**Calculated mean nearest-neighbour distance and maximum atomic spin moment of films that contain chromium**

We look at the mean nearest-neighbour distance and maximum atomic spin moment of 6 films that contain chromium. The numbers are calculated, not measured. The method is PBE, and the program is SIESTA.

```
crystal        crystal structure                    film  mean nearest-neighbour distance (Å)  max. spin moment of an atom (μB)
CrO2(001)                      –   7 Å, O at the surface                               1.7773                               2.7
Cr5Se4O6(001)                  –  7 Å, Se at the surface                               1.9321                               2.7
Cr5S4O6(001)                   –   7 Å, S at the surface                               1.8867                               2.7
KCrS2(11-20)                R-3m                   3.6 Å                               2.5172                               2.9
CrF2(001)                 P2_1/c                   4.7 Å                               1.9794                               3.8
CrAu4(110)                  I4/m                   4.6 Å                               2.7636                               4.0
```

Crystals with a larger maximum atomic spin moment mostly have a larger mean nearest-neighbour distance as well. This is a tendency, not a strict rule. Compare CrF2(001) with KCrS2(11-20). The maximum atomic spin moment of CrF2(001) is larger, 3.8 μB against 2.9 μB. But the mean nearest-neighbour distance of CrF2(001) is smaller, 1.9794 Å against 2.5172 Å. The range of the mean nearest-neighbour distance runs from 1.7773 Å for CrO2(001) to 2.7636 Å for CrAu4(110).